# Density of states near the Fermi level and defect formation energy of carbon interstitials from calculation

For 9 carbon interstitials I calculated the density of states near the Fermi level and defect formation energy with LDA, running the calculations in Quantum ESPRESSO. The results are in the table that follows.

| crystal | crystal structure | defect | DOS within 0.4 eV of the Fermi level (states/eV per atom) | defect formation energy (eV) |
|---|---|---|---|---|
| HfN | rock salt | C interstitial, cell of 33 atoms | 0.26 | 4.654 |
| TaNbVC3 | P3m1 | C interstitial, cell of 25 atoms | 0.36 | 4.554 |
| W2MoN3 | P-6m2 | C interstitial, cell of 25 atoms | 0.38 | 3.432 |
| Cu | fcc | C interstitial, cell of 28 atoms | 0.31 | 2.882 |
| Mo2BC | R-3m | C interstitial, cell of 29 atoms | 0.51 | 1.811 |
| La3Si3Sb | P-6m2 | C interstitial, cell of 29 atoms | 0.52 | 1.340 |
| Ni | fcc | C interstitial, cell of 28 atoms | 1.44 | 0.798 |
| WMo3N2 | Pmm2 | C interstitial, cell of 25 atoms | 0.53 | 0.658 |
| Ru | fcc | C interstitial, cell of 28 atoms | 0.92 | 0.382 |

The highest density of states near the Fermi level in the table belongs to the C interstitial in Ni, at 1.44 states/eV per atom, and the lowest to the C interstitial in HfN, at 0.26 states/eV per atom. As a tendency, the density of states near the Fermi level falls as the defect formation energy rises in this table. Compare the C interstitial in TaNbVC3 with the C interstitial in Cu. Although the C interstitial in TaNbVC3 has the higher defect formation energy, 4.554 eV against 2.882 eV, its density of states near the Fermi level of 0.36 states/eV per atom is higher than that of the C interstitial in Cu, 0.31 states/eV per atom.